Calculated maximum atomic spin moment and maximum gap near the Fermi level for point defects in crystals that contain lithium

Calculations with PBE in SIESTA were carried out for 11 point defects in crystals that contain lithium, and the resulting maximum atomic spin moment and maximum gap near the Fermi level are collected in the table.

| crystal | crystal structure | defect | max. spin moment of an atom (μB) | max. gap near the Fermi level (eV) |
|---|---|---|---|---|
| K4Li2AsP | Amm2 | Li vacancy, −3% biaxial strain in the (001) plane, cell of 31 atoms | 0.411 | 0.4 |
| Li2PdO2 | Immm | N-doped, cell of 45 atoms | 0.474 | 0.6 |
| Li2PNO6 | R32 | 7.14% Pt | 0.797 | 0.7 |
| Na2LiRh3O6 | C2/m | P-doped, cell of 36 atoms | 0.145 | 0.7 |
| Li2VAlO4 | P2/m | Li-on-Al antisite, cell of 32 atoms | 1.376 | 1.3 |
| LiInSe2 | Pna2_1 | In vacancy, cell of 31 atoms | 0.406 | 1.3 |
| Li2TaSbO6 | R-3 | Ta vacancy, cell of 39 atoms | 0.596 | 2.4 |
| LiAgCl2 | Pmn2_1 | Cl interstitial, +0.5% biaxial strain in the (001) plane, cell of 33 atoms | 0.193 | 2.5 |
| Na4Li2MnCl8 | I4/mmm | far pair of Br dopants, cell of 30 atoms | 4.531 | 2.6 |
| LiNbO3 | R-3 | Nb-on-Li antisite, cell of 40 atoms | 0.747 | 2.7 |
| LiBr | rock salt | Br vacancy, cell of 53 atoms | 0.135 | 3.2 |

The values of maximum atomic spin moment show no clear dependence on maximum gap near the Fermi level here. The largest maximum gap near the Fermi level in the table is found for the Br vacancy in LiBr (3.2 eV), and the smallest maximum gap near the Fermi level for the Li vacancy in K4Li2AsP (0.4 eV).